Here we collect 14 crystals that contain boron and list their volume per atom and density. All values were calculated with MACE-MPA-0, using MACE 0.3.16.

<table>
<tr><th>crystal</th><th>structure</th><th>volume per atom (Å³)</th><th>density (g/cm³)</th></tr>
<tr><td>MgBe5B4O12</td><td>P2/m</td><td>7.6</td><td>3.03</td></tr>
<tr><td>Ni6Pb2B</td><td>P-62m</td><td>13.6</td><td>10.51</td></tr>
<tr><td>LuB3O6</td><td>C2</td><td>12.6</td><td>4.01</td></tr>
<tr><td>Co2B</td><td>antifluorite</td><td>9.5</td><td>7.53</td></tr>
<tr><td>GaB5As6</td><td>Cm</td><td>15.2</td><td>5.20</td></tr>
<tr><td>Cr2AlB2</td><td>Cmmm</td><td>9.5</td><td>5.35</td></tr>
<tr><td>GdCo4B4</td><td>P4_2/nmc</td><td>9.8</td><td>8.25</td></tr>
<tr><td>Ga2BAs3</td><td>Imm2</td><td>20.3</td><td>5.12</td></tr>
<tr><td>FeNiB2</td><td>Pmn2_1</td><td>7.9</td><td>7.15</td></tr>
<tr><td>FePtB</td><td>Fmmm</td><td>10.8</td><td>13.38</td></tr>
<tr><td>GaBAs2</td><td>P-4m2</td><td>18.5</td><td>5.16</td></tr>
<tr><td>MoB2</td><td>P6_3/mmc</td><td>9.3</td><td>7.02</td></tr>
<tr><td>MgAgBO3</td><td>P6_3/mmc</td><td>10.9</td><td>4.84</td></tr>
<tr><td>B4Sb3P</td><td>P-43m</td><td>16.7</td><td>5.47</td></tr>
</table>

Of all the crystals listed, Ga2BAs3 has the largest volume per atom (20.3 Å³) and MgBe5B4O12 the smallest (7.6 Å³). If you look for a link between density and volume per atom in these data, you will not find a clear one. To get the density, divide the mean atomic mass (in u) by the volume per atom (in Å³) and multiply by 1.6605. This gives the density in g/cm³.